Listed here are 6 crystals that contain hydrogen with their density, elastic constant C13, elastic constant C33 and elastic constant C12. I obtained every value from rev-vdW-DF2 calculations run in Quantum ESPRESSO 7.5.

```
crystal  density (g/cm³)  C13 (GPa)  C33 (GPa)  C12 (GPa)
GeH                3.497       4.83      10.97       23.0
CdH2O2             4.811      21.64      51.49       53.2
MgH2O2             2.384      12.46      65.06       45.1
Cd3H4O5            5.363      20.65      62.44       57.3
SiH                1.482       6.13      12.75       29.4
HC                 1.691       3.50      28.60       42.7
```

As a rule, a higher elastic constant C33 goes with a higher elastic constant C12 in this table, with some exceptions. MgH2O2 goes against this. Its elastic constant C33 is higher than that of CdH2O2 (65.06 GPa against 51.49 GPa), yet its elastic constant C12 is lower (45.1 GPa against 53.2 GPa).